This table holds calculated values of the density, mean nearest-neighbour distance and maximum atomic spin moment for 9 crystals of two elements. The calculations were done in GPAW at the LDA level.

```
crystal   structure  density (g/cm³)  mean nearest-neighbour distance (Å)  max. spin moment of an atom (μB)
TiN         WC type            5.505                               2.1137                               0.0
VO2        fluorite            5.466                               2.0151                               1.1
CrCu5          Cmmm            8.985                               2.4956                               2.7
Fe3Si    Cu3Au type            7.821                               2.4488                               1.5
FePt         P4/mmm           16.028                               2.6324                               2.7
MnFe      CsCl type            8.910                               2.3750                               1.6
CoW3          Fm-3m           17.925                               2.6384                               0.9
MnPt3    Cu3Au type           18.800                               2.7141                               3.4
TiCo      CsCl type            7.242                               2.5149                               0.0
```

- For the density, the two extremes are MnPt3, at 18.800 g/cm³, and VO2, at 5.466 g/cm³.
- Crystals with a higher density mostly have a larger mean nearest-neighbour distance as well, although this is a tendency rather than a strict rule.
- An exception appears with MnFe and TiCo. The mean nearest-neighbour distance of MnFe is smaller (2.3750 Å, against 2.5149 Å for TiCo), even though MnFe has the higher density (8.910 g/cm³, against 7.242 g/cm³).